# Maximum atomic spin moments of crystals of space group Pm

For 6 crystals of space group Pm I have put together the maximum atomic spin moments below. None of these numbers are measured. They come from HSE06 calculations run in VASP. For the crystal structures, a relaxation with another method, PBEsol, was done first. I should add that the mean atomic mass was not calculated in the runs. You get it from the formula alone.

| crystal | mean atomic mass (u) | max. spin moment of an atom (μB) |
|---|---|---|
| MnCdCu4Si2Se8 | 69 | 4.4 |
| MgMnCd2S4 | 54 | 4.5 |
| HfV3O8 | 38 | 1.1 |
| HfTiV2O8 | 38 | 1.0 |
| TiNbV2O8 | 31 | 1.6 |
| Na6Mn2AsPC2O14 | 23 | 4.6 |

Of the crystals in the table, Na6Mn2AsPC2O14 has the largest maximum atomic spin moment (4.6 μB) and HfTiV2O8 the smallest maximum atomic spin moment (1.0 μB). If you sort the crystals by maximum atomic spin moment, the mean atomic mass jumps around without any clear trend.